Survey of crystals that contain gallium: mean nearest-neighbour distances

For 8 crystals that contain gallium, the mean nearest-neighbour distances were calculated with PBE, using the unnamed code. The table collects the results. The mean atomic mass is not a calculated result. It follows directly from the formula.

```
crystal,structure,mean nearest-neighbour distance (Å),mean atomic mass (u)
AlGa5N6,P31m,1.94,38
Al2GaInSb4,P-4m2,2.72,91
AlGaInN3,I4mm,2.02,42
AlGaIn4N6,Cm,2.05,53
Al3GaIn2Sb6,P3m1,2.73,93
Al2Ga3AsP4,R3m,2.39,46
Al3Ga3CoNiPt2,Pm,2.48,80
La3Ga2In3Tl,P-6,3.03,123
```

The mean nearest-neighbour distance ranges from 1.94 Å for AlGa5N6 to 3.03 Å for La3Ga2In3Tl. The mean atomic mass and the mean nearest-neighbour distance tend to rise together: a higher mean atomic mass usually comes with a larger mean nearest-neighbour distance. Compare AlGaIn4N6 with Al2Ga3AsP4: a higher mean atomic mass for AlGaIn4N6 (53 u against 46 u) comes with a smaller mean nearest-neighbour distance (2.05 Å against 2.39 Å).

A calculated result does not mean that the crystal can be made. Some of these crystals are so far only on paper.